The table lists the electronic permittivity, volume per atom and maximum zone-centre phonon frequency without LO shift of 8 crystals that contain selenium, as calculated with r2SCAN in the unnamed plane-wave code.

```
crystal      structure  electronic relative permittivity  volume per atom (Å³)  max. phonon at Γ, no LO shift (cm⁻¹)
Cd4SeS3             Pm                               5.7                  26.2                                 291.3
MgCu2SiSe3S         Cm                               6.9                  21.0                                 461.6
CaCu2SiSeS3         Cm                               6.4                  20.4                                 514.3
K3NaSe2O8        P-3m1                               2.4                  15.8                                 929.5
LiAlSe2          I-42d                               4.6                  23.2                                 382.9
MgSiSe3            R-3                               8.5                  21.3                                 393.2
GaAgSiSe4          I-4                               6.5                  25.5                                 420.1
Zn2SeS          Pmn2_1                               5.8                  21.1                                 319.2
```

Crystals with a larger volume per atom tend to have a lower maximum zone-centre phonon frequency without LO shift. This tendency is not followed by GaAgSiSe4 and Zn2SeS. Although GaAgSiSe4 has the larger volume per atom (25.5 Å³ against 21.1 Å³), its maximum zone-centre phonon frequency without LO shift is higher (420.1 cm⁻¹ against 319.2 cm⁻¹). Of all entries, the volume per atom is largest for Cd4SeS3 (26.2 Å³) and smallest for K3NaSe2O8 (15.8 Å³).